### How crystals that contain silicon compare in mean nearest-neighbour distance, density and formation energy

For 12 crystals that contain silicon, we calculated the mean nearest-neighbour distance, density and formation energy with LAK, using VASP, and gathered the results in the table.

| crystal | mean nearest-neighbour distance (Å) | density (g/cm³) | formation energy (eV/atom) |
|---|---|---|---|
| Pt2Si (I4/mmm) | 2.493 | 14.595 | −0.758 |
| Zr2SiGe (Pmmm) | 2.763 | 6.065 | −0.495 |
| Si3SnC4 (P-43m) | 1.949 | 4.430 | 0.078 |
| HfSiO4 (I4_1/amd) | 1.706 | 6.923 | −3.549 |
| SiGeO4 (I-4) | 1.644 | 2.958 | −2.405 |
| TaNbSi2 (Pmmm) | 2.606 | 8.574 | −0.219 |
| Ca6SiGeN2 (Fm-3m) | 2.606 | 2.748 | −0.706 |
| Ti3NiSi8 (Pm-3m) | 2.346 | 3.524 | 0.022 |
| Si3Ge5Pb2 (Imm2) | 2.508 | 5.458 | 0.186 |
| HfSiC2 (P-4m2) | 2.007 | 7.220 | −0.075 |
| SiGe2Pb (P-4m2) | 2.555 | 5.777 | 0.228 |
| HfTiWSi6 (P2) | 2.554 | 7.338 | −0.304 |

Of all the crystals here, Pt2Si has the highest density (14.595 g/cm³) and Ca6SiGeN2 the lowest (2.748 g/cm³). In this set, the density does not follow the mean nearest-neighbour distance in any obvious way. The mean nearest-neighbour distance barely differs between Pt2Si (2.493 Å) and Si3Ge5Pb2 (2.508 Å), but the density clearly does, at 14.595 g/cm³ and 5.458 g/cm³.